## Calculated volume per atom, density and formation energy of crystals of space group R3m that contain tellurium

Here we list 10 crystals of space group R3m that contain tellurium together with their volume per atom, density and formation energy. The values are results of rev-vdW-DF2 calculations that we run in VASP. The mean atomic mass needs no calculation, since the formula fixes it.

```
crystal	mean atomic mass (u)	volume per atom (Å³)	density (g/cm³)	formation energy (eV/atom)
Sn4TeS7	69	23.2	4.924	-0.19
Ga2GeTe4	103	27.1	6.324	-0.17
Sc2Ge2Te4S	86	27.4	5.234	-0.72
AlSbTe2Se	97	27.9	5.751	-0.34
GaSbTe2Se	105	28.1	6.209	-0.20
ZrTeSe	99	28.2	5.853	-1.00
GaGe3BiTe6	115	28.8	6.608	-0.13
InGeSbTe4	117	30.0	6.481	-0.16
InSbTe2Se	114	30.1	6.289	-0.25
InSnSbTe4	124	31.8	6.454	-0.22
```

As a rule, where the mean atomic mass is higher, the volume per atom is larger too. One departure is seen for Ga2GeTe4, whose mean atomic mass of 103 u is higher than the 97 u of AlSbTe2Se, while its volume per atom of 27.1 Å³ is smaller than the 27.9 Å³ of AlSbTe2Se.

For the 3 crystals that contain indium, the mean volume per atom is 30.6 Å³. For all others it is 27.2 Å³. Each step down the group in AlSbTe2Se 27.9 Å³, GaSbTe2Se 28.1 Å³, InSbTe2Se 30.1 Å³ brings a rise in the volume per atom. For volume per atom, the values run between 23.2 Å³ for Sn4TeS7 and 31.8 Å³ for InSnSbTe4.